Band gaps of crystals of space group Pm

The following table gives the band gaps for 10 crystals of space group Pm. The values are results of LDA calculations run in PySCF. The geometries were not optimized with the present method. They had been relaxed with rev-vdW-DF2 in advance. The mean atomic mass in the table is not a calculated result but follows directly from the chemical formula.

| crystal | mean atomic mass (u) | band gap (eV) |
|---|---|---|
| GeSnSeS | 75.59 | 0.52 |
| Sn4TeSeS2 | 93.19 | 0.42 |
| Ge3SnSe4 | 81.56 | 0.50 |
| Ta2W2Te7Se | 141.81 | 0.00 |
| Ge4TeSeS2 | 70.15 | 0.62 |
| Pt4Te3Se4S | 125.92 | 0.00 |
| Mo4Te7S | 109.09 | 0.51 |
| Ge2Sn2TeSeS2 | 81.67 | 0.26 |
| Pt2Mo2Te3Se4S | 109.40 | 0.00 |
| Mo4Te3Se4S | 92.88 | 0.62 |

The data suggest an inverse link between band gap and mean atomic mass, in the sense that a lower mean atomic mass is mostly found together with a larger band gap. A counterexample is provided by Mo4Te7S and Ge2Sn2TeSeS2. The former has the larger band gap, 0.51 eV as opposed to 0.26 eV, but the higher mean atomic mass, 109.09 u as opposed to 81.67 u. Mo4Te3Se4S and Ge3SnSe4 also depart from the tendency. The band gap of Mo4Te3Se4S is larger (0.62 eV compared with 0.50 eV), but its mean atomic mass is higher, at 92.88 u against 81.56 u for Ge3SnSe4.